## Band gaps in crystals of space group Pmm2 that contain oxygen

Below are band gaps for 11 crystals of space group Pmm2 that contain oxygen. The values come from HSE06 calculations run in VASP 6.6.1. Geometries were taken from PBEsol relaxations done before these calculations. Unlike the other columns, the mean atomic mass needs no calculation. The formula fixes it.

```
crystal     band gap (eV)  mean atomic mass (u)
CaTi2PbO6            3.90                  43.9
SrTi2PbO6            3.33                  48.7
Ba3ZrTi2O9           3.65                  49.5
VSn2SbO6             0.00                  50.6
Ba2ZrTiO6            3.89                  51.0
BaTi2PbO6            3.28                  53.6
BaZr2PbO6            4.89                  62.3
Ta2O5                3.47                  63.1
CaHf2PbO6            4.56                  70.0
NbPb2SbO6            1.29                  72.5
BaHf2PbO6            4.89                  79.8
```

Down the group the band gap drops without a break: CaTi2PbO6 3.90 eV, SrTi2PbO6 3.33 eV, BaTi2PbO6 3.28 eV. Sorting by band gap does not bring out any clear order in mean atomic mass.